## Volume per atom and density of crystals that contain selenium

The values in this table are volume per atom and density for 11 crystals that contain selenium, calculated in UPET at the PET-OMAD-S level. The average atomic mass is just a consequence of the composition, so it is not an output of the calculations.

```json
[
  {"crystal": "Pb2TeSe", "structure": "P-4m2", "volume per atom (Å³)": 42.287, "mean atomic mass (u)": 155.2, "density (g/cm³)": 6.10},
  {"crystal": "Hg4Se3S", "structure": "P-43m", "volume per atom (Å³)": 27.925, "mean atomic mass (u)": 133.9, "density (g/cm³)": 7.96},
  {"crystal": "Ga2Tl2Te3Se", "structure": "Cmcm", "volume per atom (Å³)": 28.516, "mean atomic mass (u)": 126.2, "density (g/cm³)": 7.35},
  {"crystal": "AuSbSe2", "structure": "P3m1", "volume per atom (Å³)": 28.864, "mean atomic mass (u)": 119.2, "density (g/cm³)": 6.86},
  {"crystal": "AgAuHgSiSe4", "structure": "I-4", "volume per atom (Å³)": 25.011, "mean atomic mass (u)": 106.2, "density (g/cm³)": 7.05},
  {"crystal": "AlTlSe2", "structure": "I4/mcm", "volume per atom (Å³)": 25.297, "mean atomic mass (u)": 97.3, "density (g/cm³)": 6.39},
  {"crystal": "LiInSe2", "structure": "R-3m", "volume per atom (Å³)": 21.071, "mean atomic mass (u)": 69.9, "density (g/cm³)": 5.51},
  {"crystal": "Mg4Te3Se", "structure": "P-4m2", "volume per atom (Å³)": 31.392, "mean atomic mass (u)": 69.9, "density (g/cm³)": 3.70},
  {"crystal": "Mg2Zn2CdSe5", "structure": "I-4m2", "volume per atom (Å³)": 24.962, "mean atomic mass (u)": 68.7, "density (g/cm³)": 4.57},
  {"crystal": "Ti5SeS3", "structure": "Cm", "volume per atom (Å³)": 16.318, "mean atomic mass (u)": 46.1, "density (g/cm³)": 4.69},
  {"crystal": "Mg2SeS", "structure": "P4/nmm", "volume per atom (Å³)": 18.812, "mean atomic mass (u)": 39.9, "density (g/cm³)": 3.52}
]
```

- Of all the entries, Pb2TeSe comes out with the largest volume per atom (42.287 Å³) and Ti5SeS3 with the smallest (16.318 Å³).
- The volume per atom and the mean atomic mass broadly move together here. A larger volume per atom usually means a higher mean atomic mass, though not in every case.
- Mg4Te3Se goes against this. Its volume per atom is larger than that of Hg4Se3S (31.392 Å³ against 27.925 Å³), yet its mean atomic mass is lower (69.9 u against 133.9 u).

It is worth remembering that a calculation of this type cannot say whether a crystal can be made. Some of the ones listed here exist only on paper.